# Crystals that contain oxygen: shear modulus, elastic constant C11 and band gap

The shear modulus, elastic constant C11 and band gap below are computed values. We got them with HISS in the unnamed code, for 9 crystals that contain oxygen.

| crystal | structure | shear modulus (GPa) | C11 (GPa) | band gap (eV) |
|---|---|---|---|---|
| Mg2Sc6O | Fm-3m | 46 | 102 | 0.0 |
| Cd2SeO | P-4m2 | 19 | 123 | 1.3 |
| Y3InO | Pm-3m | 51 | 148 | 0.0 |
| Y3AlO | Pm-3m | 57 | 164 | 0.0 |
| Y3GaO | Pm-3m | 53 | 165 | 0.0 |
| Zn2SeO | P-4m2 | 38 | 172 | 2.1 |
| LaCuO2 | P6_3/mmc | 31 | 172 | 4.4 |
| CaSiO3 | cubic perovskite | 180 | 417 | 7.3 |
| Zn2SiSnO6 | R3 | 121 | 467 | 5.5 |

Mean band gap: 0.0 eV for the 3 crystals that contain yttrium, 3.4 eV for the others. Put the band gap next to the elastic constant C11. Mostly, when one goes up, so does the other. But look at Cd2SeO and Y3GaO. Cd2SeO has the larger band gap, 1.3 eV against 0.0 eV. Yet its elastic constant C11 is lower: 123 GPa against 165 GPa.